The table below lists the mean nearest-neighbour distance and formation energy of 9 crystals of space group Cmcm. All values were calculated with PET-OMat-S+D3(BJ) using UPET 0.3.1.

| crystal | mean nearest-neighbour distance (Å) | formation energy (eV/atom) |
|---|---|---|
| InI | 3.24 | -0.70 |
| WMo3S8 | 2.40 | -1.00 |
| Ag2S | 2.45 | -0.08 |
| YScInN3 | 2.28 | -1.27 |
| K2NiAs2 | 2.73 | -0.38 |
| InBr | 3.03 | -0.87 |
| BaSe3 | 2.61 | -0.98 |
| AgAuS | 2.40 | 0.01 |
| ZrTe5 | 2.89 | -0.48 |

Knowing the formation energy of a crystal here tells us little about its mean nearest-neighbour distance. On average, the formation energy is -0.95 eV/atom for the 3 crystals that contain indium and -0.48 eV/atom for the rest.